Calculated degree of spin polarisation near the Fermi level, net spin moment per atom and formation energy for crystals that contain manganese

Calculated data: degree of spin polarisation near the Fermi level, net spin moment per atom and formation energy of 10 crystals that contain manganese. Method: PBEsol. Program: Quantum ESPRESSO 7.5. The mean atomic mass is given for reference. It follows directly from the formula.

\begin{tabular}{lrrrr}
\hline
crystal & mean atomic mass (u) & degree of spin polarisation (\%) & net moment per atom (μB) & formation energy (eV/atom) \\
\hline
Mn3Ni2Pt3 (P4mm) & 108 & 4 & 1.5 & -0.0376 \\
MnNi5CuPt (Pmmm) & 76 & 37 & 0.8 & -0.0342 \\
MnCoNi5Pt (Pmmm) & 75 & 38 & 1.0 & -0.0396 \\
MnWMoB2 (Cmmm) & 71 & 8 & 0.4 & -0.4883 \\
MnCu5 (Cmmm) & 62 & 37 & 0.6 & 0.0779 \\
CaMnZn2 (P4/nmm) & 56 & 48 & 0.7 & 0.1786 \\
MnCoP (P-62m) & 48 & 31 & 1.0 & -0.6745 \\
MnZnO2 (P-6m2) & 38 & 80 & 1.2 & -1.2914 \\
LiMn2AgO4 (Pmm2) & 36 & 62 & 1.0 & -1.3858 \\
Ca2MnNiO6 (P4/mmm) & 29 & 59 & 0.3 & -1.9658 \\
\hline
\end{tabular}

Degree of spin polarisation near the Fermi level ranges from 4 % for Mn3Ni2Pt3 to 80 % for MnZnO2. A higher degree of spin polarisation near the Fermi level mostly goes with a lower mean atomic mass in this table. An example that breaks the trend is MnCoNi5Pt, whose degree of spin polarisation near the Fermi level of 38 % is higher than the 31 % of MnCoP, but whose mean atomic mass of 75 u is higher than the 48 u of MnCoP. A further case runs against the trend. MnNi5CuPt has a higher degree of spin polarisation near the Fermi level than MnWMoB2 (37 % and 8 %). Even so, the mean atomic mass of MnNi5CuPt is higher than that of MnWMoB2 (76 u and 71 u).